Calculated here with PBEsol in GPAW 26.7.0: formation energy and minimum direct gap of 14 crystals that contain germanium, one row per crystal.

\begin{tabular}{lrrr}
\hline
crystal & structure & formation energy (eV/atom) & minimum direct gap (eV) \\
\hline
CsNaGeF6 & F-43m & -2.7177 & 5.780 \\
ZrTi2GeO8 & I-4m2 & -2.5789 & 1.790 \\
CaMgGe2O6 & R-3 & -2.2895 & 4.050 \\
ZrGe2SnO6 & R3m & -1.9585 & 2.724 \\
Ca3GeSe4 & Pm-3m & -1.5577 & 0.711 \\
SiGeSn4O8 & P3m1 & -1.4257 & 1.363 \\
Ge2SnO4 & Pbam & -1.3829 & 1.920 \\
Mg4Si2GeSnN8 & P1 & -0.8911 & 2.967 \\
ZrNiGe & half-Heusler & -0.8545 & 0.994 \\
Ge4Te2SeS & Cm & -0.1606 & 0.429 \\
Ge3Te2Se & C2/m & -0.1373 & 0.148 \\
GeSnCO & R3m & -0.0038 & 1.549 \\
Si9Ge & Imm2 & 0.0057 & 0.644 \\
Si7Ge9 & Pm & 0.0222 & 0.218 \\
\hline
\end{tabular}

- Looking down the formation energy column, the values run from −2.7177 eV/atom for CsNaGeF6 to 0.0222 eV/atom for Si7Ge9.
- As a rule, though with exceptions, the formation energy is lower in crystals whose minimum direct gap is larger.
- Not every pair follows the tendency. The minimum direct gap of Mg4Si2GeSnN8 is larger than that of ZrTi2GeO8 (2.967 eV versus 1.790 eV), while its formation energy of −0.8911 eV/atom is higher than the −2.5789 eV/atom of ZrTi2GeO8.
- Also off the trend are GeSnCO and Ca3GeSe4. The minimum direct gap of GeSnCO is larger (1.549 eV against 0.711 eV), while its formation energy is higher than that of Ca3GeSe4 (−0.0038 eV/atom against −1.5577 eV/atom).

Caveat: calculations of this kind say nothing about whether each of these crystals can be made. Some exist only on paper.